## Results for crystals that contain tin: Debye temperature, Fermi velocity and density of states near the Fermi level

In the table I have put together the Debye temperature, Fermi velocity and density of states near the Fermi level of 7 crystals that contain tin. I calculated every value myself in CP2K at the PBE level.

```
crystal             elastic Debye temperature (K)  mean Fermi velocity (×10⁵ m/s)  DOS within 0.2 eV of the Fermi level (states/eV per atom)
FeRu2Sn (Heusler)                          386.87                           3.641                                                        0.6
Pt3Sn (Cu3Au type)                         244.04                           3.003                                                        0.3
Hf2GeSn (R3m)                              235.53                           4.368                                                        0.5
La3Sn (Cu3Au type)                         185.89                           3.558                                                        1.2
Ag3Sn (Cu3Au type)                         180.36                          11.357                                                        0.3
GeSn2Pb (Pmm2)                             176.91                           5.913                                                        0.2
SnPb3 (R3m)                                119.49                           7.517                                                        0.2
```

I found the highest Debye temperature for FeRu2Sn, at 386.87 K, while the lowest belongs to SnPb3, at 119.49 K. In general I found that a higher Fermi velocity goes together with a lower Debye temperature, but not in every case. For FeRu2Sn and Pt3Sn, the relation is reversed. The Fermi velocity of FeRu2Sn is higher (3.641 ×10⁵ m/s against 3.003 ×10⁵ m/s), but its Debye temperature is higher (386.87 K against 244.04 K).